# Crystals that contain hafnium: density and volume per atom

For 8 crystals that contain hafnium, the density and volume per atom were calculated at the CHGNet 0.3.0+D3(BJ) level in the chgnet package. The results are tabulated below. The mean atomic mass was not a result of the calculations. It followed from the chemical formula.

\begin{tabular}{lrrr}
\hline
crystal & density (g/cm³) & volume per atom (Å³) & mean atomic mass (u) \\
\hline
HfWO5 (Cc) & 8.4 & 12.5 & 63.2 \\
ZrHfO4 (P2\_1) & 7.9 & 11.7 & 55.6 \\
ZrHf3Si4S4 (I4mm) & 7.3 & 16.4 & 72.3 \\
HfS2 (P4\_2/nmc) & 6.8 & 19.7 & 80.9 \\
CaHfAl2O6 (R32) & 6.2 & 9.9 & 36.9 \\
ZrHfS4 (P2\_1/m) & 5.6 & 19.7 & 66.3 \\
ZrHf3S8 (C2/m) & 5.5 & 22.1 & 73.6 \\
HfBr2F2 (Cmmm) & 4.3 & 29.2 & 75.3 \\
\hline
\end{tabular}

- As a rule, where the density was higher, the volume per atom was smaller.
- HfWO5 and CaHfAl2O6 went against this trend. HfWO5 had the higher density of the two (8.4 g/cm³ against 6.2 g/cm³), yet its volume per atom was larger: 12.5 Å³ against 9.9 Å³.
- HfWO5 came out denser than CaHfAl2O6 despite a larger volume per atom. With density defined as mean atomic mass over volume per atom, this followed from its heavier atoms, 63.2 u on average compared with 36.9 u.
- The density was highest for HfWO5 (8.4 g/cm³) and lowest for HfBr2F2 (4.3 g/cm³).
- The 3 crystals that contain oxygen had a mean density of 7.5 g/cm³, the others one of 5.9 g/cm³.